### Surface energy and minimum direct gap for a set of films that contain hafnium

Calculated with HSE06 in the unnamed plane-wave code, the surface energy and minimum direct gap of 6 films that contain hafnium are summarized in the following table.

| crystal | crystal structure | film | surface energy (J/m²) | minimum direct gap (eV) |
|---|---|---|---|---|
| Ba2HfSe4(100) | I4/mmm | 7.7 Å | 0.44 | 1.8 |
| HfCu2Se3(110) | C2/m | 7.5 Å | 0.44 | 2.1 |
| HfGeO4(101) | I4_1/a | 4.4 Å | 1.11 | 5.3 |
| ScHfTaO6(100) | P4_2nm | 9.6 Å | 1.22 | 5.3 |
| Hf2CN4(11-20) | P-3m1 | 5.3 Å | 1.41 | 2.9 |
| HfO2(100) | P2_1/c | 15.1 Å | 1.82 | 5.3 |

A higher surface energy is, for most entries, accompanied by a larger minimum direct gap. Exceptions do occur. Hf2CN4(11-20) has a higher surface energy than HfGeO4(101) (1.41 J/m² against 1.11 J/m²), yet its minimum direct gap is smaller (2.9 eV against 5.3 eV). The 3 crystals that contain oxygen have a mean surface energy of 1.38 J/m², compared with 0.76 J/m² for the rest.